### Surface energy, ionisation energy and band gap of films that contain lithium

Listed here are 7 films that contain lithium together with their surface energy, ionisation energy and band gap, which were obtained from PBE calculations in VASP.

<table>
<tr><th>crystal</th><th>crystal structure</th><th>film</th><th>surface energy (J/m²)</th><th>ionisation energy (eV)</th><th>band gap (eV)</th></tr>
<tr><td>LiH(110)</td><td>rock salt</td><td>5.7 Å</td><td>0.7</td><td>4.508</td><td>3.36</td></tr>
<tr><td>LiP5(100)</td><td>Pna2_1</td><td>15.7 Å</td><td>0.6</td><td>4.549</td><td>0.76</td></tr>
<tr><td>LiInSe2(010)</td><td>Pna2_1</td><td>8.6 Å</td><td>0.3</td><td>6.016</td><td>1.86</td></tr>
<tr><td>LiGaS2(110)</td><td>I-42d</td><td>4.0 Å</td><td>0.3</td><td>6.438</td><td>3.11</td></tr>
<tr><td>Na3LiI4(10-10)</td><td>R-3m</td><td>3.9 Å</td><td>0.2</td><td>5.554</td><td>2.92</td></tr>
<tr><td>LiAg3Br4(010)</td><td>C2/m</td><td>4.1 Å</td><td>0.1</td><td>6.295</td><td>2.67</td></tr>
<tr><td>LiBiI4(110)</td><td>Imma</td><td>9.4 Å</td><td>0.1</td><td>6.234</td><td>1.85</td></tr>
</table>

Across the table, the ionisation energy ranges from 4.508 eV for LiH(110) to 6.438 eV for LiGaS2(110). In most cases, a higher ionisation energy goes together with a lower surface energy. This does not hold for LiGaS2(110) compared with LiBiI4(110). With a higher ionisation energy, 6.438 eV versus 6.234 eV, LiGaS2(110) nonetheless has a higher surface energy, 0.3 J/m² versus 0.1 J/m².